### Results for single layers: mean nearest-neighbour distance and minimum direct gap

Below are the mean nearest-neighbour distance and minimum direct gap of 11 single layers, all calculated with rVV10 in the unnamed code.

```
crystal       mean nearest-neighbour distance (Å)  minimum direct gap (eV)
Ge2Sb4Te7Se                                 2.991                      0.5
In2Bi2As3Br3                                2.765                      0.6
Ga2Bi2As3Br3                                2.586                      0.8
SiPbTeC                                     2.163                      0.8
GeBi2Te3Se                                  3.014                      0.8
Nb2S5                                       2.277                      0.9
Al2Bi2As3Br3                                2.534                      0.9
ZrTiP2Cl2                                   2.509                      1.7
AgNO2                                       1.484                      1.8
SiP                                         2.289                      2.0
ZnPbO2                                      2.120                      3.0
```

ZnPbO2 has the largest minimum direct gap in the table, at 3.0 eV, and Ge2Sb4Te7Se the smallest, at 0.5 eV. There is a tendency for a larger mean nearest-neighbour distance to come with a smaller minimum direct gap. ZrTiP2Cl2 doesn't follow this. Its mean nearest-neighbour distance is larger than that of SiPbTeC (2.509 Å against 2.163 Å), yet its minimum direct gap, 1.7 eV, is larger than the 0.8 eV of SiPbTeC. Taking the 3 crystals that contain tellurium, the mean minimum direct gap is 0.7 eV, against 1.5 eV for the rest.